The band gaps of crystals that contain silicon

Here we summarize LDA calculations in ABINIT of the band gaps for 8 crystals that contain silicon. The structures used here come from an earlier relaxation with PBEsol. Note that the mean atomic mass comes from the formula alone, not from the calculations.

| crystal | mean atomic mass (u) | band gap (eV) |
|---|---|---|
| Si2Sn (antifluorite) | 58.29 | 0.00 |
| OsSi (P2_13) | 109.16 | 0.47 |
| TiNiSi (half-Heusler) | 44.88 | 0.79 |
| ZrSi3Ge2N8 (C2) | 30.91 | 1.85 |
| Si2GeO6 (C2) | 24.98 | 4.65 |
| NaScSi2O6 (C2/c) | 22.01 | 5.04 |
| SiO2 (P6_422) | 20.03 | 5.40 |
| Si3CO8 (C2) | 18.69 | 5.78 |

In general, crystals with a higher mean atomic mass have a smaller band gap, although the relation is only approximate. One exception is OsSi, with a mean atomic mass of 109.16 u and a band gap of 0.47 eV, compared with Si2Sn, with a mean atomic mass of 58.29 u and a band gap of 0.00 eV. Its mean atomic mass is higher, but its band gap is larger.

Band gaps calculated with LDA are usually smaller than measured ones.